Each row is one of 13 point defects in crystals that contain bromine. The columns hold maximum atomic spin moment, outward shift of the neighbours and maximum shift of a host atom. The values come from PBEsol calculations run in the unnamed code.

```
crystal      crystal structure                                                                defect  max. spin moment of an atom (μB)  mean outward shift of neighbours (Å)  max. shift of a host atom (Å)
Li6PBrO5                 F-43m                                          Br vacancy, cell of 51 atoms                              0.01                                  0.00                          0.005
K2BrCl                  P4/mmm                                          Cl vacancy, cell of 31 atoms                              0.01                                  0.08                          0.083
K4BrCl3                   R-3m  Br vacancy, +1% biaxial strain in the (0001) plane, cell of 31 atoms                              0.02                                  0.00                          0.005
K4Br3Cl                  Im-3m                                          Br vacancy, cell of 31 atoms                              0.02                                  0.01                          0.035
Cs3RbI2Br2                R-3m                                          Br vacancy, cell of 31 atoms                              0.02                                  0.05                          0.062
Li2BrCl                   P3m1                                          Cl vacancy, cell of 35 atoms                              0.04                                 −0.04                          0.144
CsCaBr3               P6_3/mmc                                          Br vacancy, cell of 29 atoms                              0.07                                 −0.08                          0.306
CdSbS2Br                  C2/m                                          Sb vacancy, cell of 29 atoms                              0.07                                  0.07                          0.773
Na3Li3CdBr8               C2/m                            Li vacancy (site 2 of 2), cell of 29 atoms                              0.09                                  0.19                          0.243
K2BrClO6                   R3m                                          Cl vacancy, cell of 69 atoms                              0.27                                 −0.39                          1.256
PaBr4                 I4_1/amd                                          Pa vacancy, cell of 29 atoms                              0.54                                  0.23                          0.738
CrCoS2Br2                    –               Br-on-S antisite (site 2 of 2), sheet, cell of 36 atoms                              2.51                                  0.08                          0.201
CsVBr3                P6_3/mmc                                          Br vacancy, cell of 29 atoms                              2.62                                  0.01                          0.100
```

A larger maximum atomic spin moment tends to go with a larger maximum shift of a host atom. The Br vacancy in CsVBr3 and the Sb vacancy in CdSbS2Br run against this tendency. The maximum atomic spin moment of the Br vacancy in CsVBr3 is larger, at 2.62 μB against 0.07 μB. Yet its maximum shift of a host atom is smaller, at 0.100 Å against 0.773 Å.